The following table reports calculated values of the band gap and mean nearest-neighbour distance for 6 crystals of space group Pn-3m, obtained at the optB88-vdW level in VASP 6.6.1. The mean atomic mass given in the table is not a calculated result but follows directly from the chemical formula.

<table>
<tr><th>crystal</th><th>band gap (eV)</th><th>mean atomic mass (u)</th><th>mean nearest-neighbour distance (Å)</th></tr>
<tr><td>Cu2O</td><td>0.6</td><td>47.7</td><td>1.8604</td></tr>
<tr><td>Cu2S</td><td>1.7</td><td>53.1</td><td>2.1462</td></tr>
<tr><td>Cu2Se</td><td>1.6</td><td>68.7</td><td>2.2671</td></tr>
<tr><td>Au2S</td><td>2.0</td><td>142.0</td><td>2.3026</td></tr>
<tr><td>Ag2S</td><td>1.6</td><td>82.6</td><td>2.3458</td></tr>
<tr><td>Hg2S</td><td>0.0</td><td>144.4</td><td>2.6511</td></tr>
</table>

In most of these crystals a higher mean atomic mass is matched by a larger mean nearest-neighbour distance, although this holds as a tendency rather than a rule. One departure from the trend concerns Au2S and Ag2S. Although the mean atomic mass of Au2S is higher, at 142.0 u compared with 82.6 u, its mean nearest-neighbour distance is smaller, 2.3026 Å against 2.3458 Å. Cu2O has the smallest mean nearest-neighbour distance in the table, 1.8604 Å, whereas that of Hg2S, 2.6511 Å, is the largest. Replacing one element by the next heavier member of its group, as in Cu2S 2.1462 Å, Ag2S 2.3458 Å, Au2S 2.3026 Å, does not shift the mean nearest-neighbour distance consistently in one direction.